**Table of formation energy and electron mean free path at 300 K for crystals of two elements**

Below are 8 crystals of two elements with their formation energy and electron mean free path at 300 K, all computed with PBEsol using the unnamed code.

```
crystal  structure  formation energy (eV/atom)  electron mean free path at 300 K (nm)
Nb7W        I4/mmm                       -0.02                                    3.6
ScS      rock salt                       -2.02                                    3.1
RuB2          Pmmn                       -0.32                                    8.1
ScRu     CsCl type                       -0.50                                    9.4
Al3Os2      I4/mmm                       -0.46                                   11.1
Pt3Mo       I4/mmm                       -0.30                                    6.8
NbRe2       I4/mmm                       -0.01                                    4.4
AlRu       WC type                       -0.45                                   11.6
```

A plot of formation energy against electron mean free path at 300 K for these crystals would show scatter rather than a trend. Of all entries, NbRe2 reaches the highest formation energy, -0.01 eV/atom, while ScS has the lowest formation energy, -2.02 eV/atom.